The following 11 gallium-doped crystals that contain oxygen are listed with their change in volume per atom and distance to the site's neighbours, as calculated with PBEsol in the unnamed program.

| crystal | crystal structure | defect | change in volume (%) | mean distance to neighbours (Å) |
|---|---|---|---|---|
| Al2PbO4 | Ama2 | Ga-doped, cell of 42 atoms | 0.5 | 1.84 |
| MgSiO3 | Cmcm | Ga-doped, cell of 30 atoms | 3.0 | 1.96 |
| La2Ti2O7 | Cmc2_1 | Ga-doped, cell of 44 atoms | -0.1 | 1.96 |
| YAlO3 | Pnma | Ga-doped, cell of 40 atoms | 1.0 | 1.97 |
| Sr3Ti2O7 | I4/mmm | Ga-doped, cell of 48 atoms | 0.1 | 1.98 |
| MgAl2O4 | Cmcm | Ga-doped, cell of 70 atoms | 0.4 | 1.99 |
| Mg2TiGeO6 | R3 | Ga-doped, cell of 40 atoms | 0.6 | 2.00 |
| BiFeO3 | R3c | Ga-doped, cell of 40 atoms | 0.2 | 2.01 |
| ZnMoO4 | P2/c | Ga-doped, cell of 24 atoms | -1.1 | 2.01 |
| KLaMoO4 | P4/nmm | Ga-doped, cell of 28 atoms | -0.6 | 2.09 |
| Ba2In2O5 | Ima2 | Ga-doped, cell of 36 atoms | -1.9 | 2.12 |

There is a tendency for the change in volume per atom to be smaller where the distance to the site's neighbours is larger. The trend does not hold everywhere. Compared with Ga-doped La2Ti2O7, Ga-doped Mg2TiGeO6 has a larger distance to the site's neighbours (2.00 Å against 1.96 Å), but its change in volume per atom is larger (0.6 % against -0.1 %). Of the crystals listed, 3 contain aluminium. Their mean distance to the site's neighbours is 1.93 Å, while that of the others is 2.02 Å. Among these crystals, the distance to the site's neighbours is largest for Ga-doped Ba2In2O5 and smallest for Ga-doped Al2PbO4, at 2.12 Å and 1.84 Å respectively.